Films that contain tellurium and their ionisation energy, band gap and electron affinity

The ionisation energy, band gap and electron affinity of 14 films that contain tellurium are given below. Each value is a calculated result. The calculations used PBEsol in GPAW. The crystal structures were relaxed beforehand with PBE.

```
crystal              crystal structure                    film  ionisation energy (eV)  band gap (eV)  electron affinity (eV)
TeS3(111)                        Im-3m                   9.6 Å                    5.40            0.2                   5.236
Cd3Hg3Te2Se4(11-20)                  –  7 Å, Se at the surface                    5.50            0.8                   4.729
GaAuTe2(11-20)                     R3m                   9.1 Å                    5.12            0.7                   4.397
AgInTe2(100)                   P-42_1m                   7.3 Å                    5.00            0.7                   4.282
Cd2TeS(11-20)                      R3m                   8.9 Å                    5.59            1.3                   4.268
GeSnTeSe(11-20)                    R3m                   8.5 Å                    4.84            0.7                   4.114
Cd4Te3Se(010)                       Cm                   9.2 Å                    5.54            1.5                   4.038
HgZnTe2(11-20)                    P3m1                   6.8 Å                    5.40            1.4                   3.952
GeSnSb2Te5(010)                     Cm                  12.4 Å                    4.48            0.6                   3.902
MgZn2Te3(11-20)                   P3m1                   8.9 Å                    5.47            1.9                   3.579
CdTe(10-10)                   wurtzite                   4.0 Å                    5.39            1.9                   3.531
Pb3TeSeS(11-20)                   P3m1                   4.4 Å                    4.90            1.5                   3.400
Be2Cd2TeS3(11-20)                 P3m1                   3.9 Å                    5.93            2.9                   3.065
TeO2(010)                   P2_12_12_1                   7.7 Å                    5.39            2.9                   2.533
```

Crystals with a larger electron affinity mostly have a smaller band gap. This is a tendency, not a strict rule. Cd3Hg3Te2Se4(11-20) and GeSnSb2Te5(010) go against this tendency. Cd3Hg3Te2Se4(11-20) has the larger electron affinity, 4.729 eV against 3.902 eV. Yet its band gap is larger, 0.8 eV against 0.6 eV. Compare also MgZn2Te3(11-20) with Pb3TeSeS(11-20). The electron affinity is larger for MgZn2Te3(11-20), at 3.579 eV against 3.400 eV. The band gap does not follow. For MgZn2Te3(11-20) it is 1.9 eV, and for Pb3TeSeS(11-20) it is 1.5 eV, so it is larger for MgZn2Te3(11-20).